**Computed distance to the site's neighbours and density of states near the Fermi level for point defects in crystals that contain titanium**

Let me start with what is in the table: 11 point defects in crystals that contain titanium and their distance to the site's neighbours and density of states near the Fermi level, each value from an unnamed-code calculation with HSE06.

```
crystal  crystal structure                      defect  mean distance to neighbours (Å)  DOS within 0.4 eV of the Fermi level (states/eV per atom)
TiCr2          cubic Laves  Mo-doped, cell of 24 atoms                            2.473                                                        0.4
Ti2Pd               I4/mmm  Pt-doped, cell of 27 atoms                            2.728                                                        0.5
Ti3Pd5              P4/mmm  Zr-doped, cell of 32 atoms                            2.965                                                        0.5
TiS              NiAs type  Cl-doped, cell of 36 atoms                            2.540                                                        0.4
Ti2N              I4_1/amd                        5% V                            2.003                                                        0.3
TiPt3             P6_3/mmc                    2.78% Au                            2.795                                                        0.3
Ti2In5              P4/mbm  Mg-doped, cell of 28 atoms                            3.057                                                        0.5
TiAl                P4/mmm  Ta-doped, cell of 32 atoms                            2.835                                                        0.6
Ti2GaC            P6_3/mmc                    12.5% Si                            2.300                                                        0.3
Ti2O             CdI2 type                       25% N                            2.087                                                        0.2
TiN              rock salt  Li-doped, cell of 32 atoms                            2.118                                                        0.3
```

Of all the crystals here, Mg-doped Ti2In5 gives the largest distance to the site's neighbours, 3.057 Å, and Ti2N with 5% V the smallest distance to the site's neighbours, 2.003 Å. Most of the time, the crystal with the larger distance to the site's neighbours is also the one with the higher density of states near the Fermi level. Not every pair fits. With 2.795 Å, TiPt3 with 2.78% Au has a larger distance to the site's neighbours than Mo-doped TiCr2 (2.473 Å), and still its density of states near the Fermi level of 0.3 states/eV per atom is lower than that of Mo-doped TiCr2, 0.4 states/eV per atom. If you put Mg-doped Ti2In5 next to Ta-doped TiAl, you see the tendency fail again. The distance to the site's neighbours of Mg-doped Ti2In5 is larger (3.057 Å against 2.835 Å), but its density of states near the Fermi level (0.5 states/eV per atom) is lower than that of Ta-doped TiAl (0.6 states/eV per atom).